### Table of density and band gap for crystals with the cubic perovskite structure

The 15 crystals with the cubic perovskite structure below are listed with their density and band gap, computed by WC in GPAW 26.7.0.

| crystal | density (g/cm³) | band gap (eV) |
|---|---|---|
| KZnF3 | 4.0 | 3.68 |
| CaZrO3 | 4.3 | 3.30 |
| LaGaO3 | 7.2 | 3.30 |
| YGaO3 | 6.1 | 2.71 |
| HfPbO3 | 10.3 | 2.35 |
| PbZrO3 | 8.1 | 2.32 |
| KTaO3 | 7.0 | 2.10 |
| CaSnO3 | 5.3 | 1.78 |
| BaTiO3 | 6.1 | 1.77 |
| LiCdCl3 | 2.8 | 1.75 |
| GeSnO3 | 6.2 | 1.73 |
| NaCdCl3 | 3.0 | 1.73 |
| CsCdCl3 | 4.2 | 1.65 |
| HfGeO3 | 7.4 | 1.41 |
| LaCuO3 | 7.4 | 0.00 |

The density does not follow the band gap in any consistent way here.